The following data cover 9 point defects in crystals that contain copper. Their maximum shift of a host atom and outward shift of the neighbours were calculated with PBE, using the unnamed code.

```
crystal     crystal structure                                                                                              defect  max. shift of a host atom (Å)  mean outward shift of neighbours (Å)
CsCu2I3                  Cmcm                                                           I vacancy (4-fold site), cell of 23 atoms                           0.50                                 -0.17
MnCuAs                   Pnma                                                                 Cu-on-As antisite, cell of 24 atoms                           0.33                                 -0.08
LiIn2CuSe4                I-4                                                   Cu-on-In antisite (site 2 of 2), cell of 32 atoms                           0.18                                 -0.18
Al3CuPt                  P3m1  Al vacancy (next to 6 Al, 3 Cu and 2 Pt), +2% biaxial strain in the (0001) plane, cell of 44 atoms                           0.16                                 -0.03
NiCu5Sn2                 Pmm2                                                          Cu vacancy (site 2 of 3), cell of 31 atoms                           0.12                                 -0.02
ZnNiCu2                P4/mmm                                                                        Cu vacancy, cell of 31 atoms                           0.07                                 -0.03
Cu2H                     R-3m                                                                         H vacancy, cell of 35 atoms                           0.04                                 -0.04
LuCu5                   F-43m                                                                        Lu vacancy, cell of 23 atoms                           0.04                                 -0.03
AlGaCu2Se4                I-4                                                                 Ga-on-Al antisite, cell of 40 atoms                           0.03                                  0.03
```

The outward shifts of the neighbours and maximum shifts of a host atom broadly run in opposite directions: crystals with a larger outward shift of the neighbours mostly show a smaller maximum shift of a host atom. The tendency does not hold for the Cu vacancy in NiCu5Sn2 and the H vacancy in Cu2H. Here the crystal with the larger outward shift of the neighbours, the Cu vacancy in NiCu5Sn2 (-0.02 Å against -0.04 Å), has the larger maximum shift of a host atom (0.12 Å against 0.04 Å). The values of maximum shift of a host atom span the interval between the Ga-on-Al antisite in AlGaCu2Se4, with 0.03 Å, and the I vacancy in CsCu2I3, with 0.50 Å.